### The band gap and mean nearest-neighbour distance of crystals that contain oxygen

The table lists the band gap and mean nearest-neighbour distance of 8 crystals that contain oxygen. All values were calculated with LDA in CP2K.

```
crystal,structure,band gap (eV),mean nearest-neighbour distance (Å)
AlCoO3,R-3,1.183,1.846
Si2CO6,C2,7.199,1.478
Ca2TiVO6,P4/mmm,0.000,2.031
ZnCu3O4,Pmmm,0.000,2.067
CuO,P4_2/mmc,0.000,1.918
VO,rock salt,0.000,2.046
InCuO2,R-3m,0.325,1.904
MnCd2O4,I4/mmm,0.000,1.950
```

The mean nearest-neighbour distance and the band gap tend to move in opposite directions. Where the mean nearest-neighbour distance is larger, the band gap is mostly smaller. Of all crystals in the table, ZnCu3O4 has the largest mean nearest-neighbour distance, at 2.067 Å. The smallest mean nearest-neighbour distance belongs to Si2CO6, at 1.478 Å.

As is usual for LDA, the calculated band gaps are likely smaller than measured ones.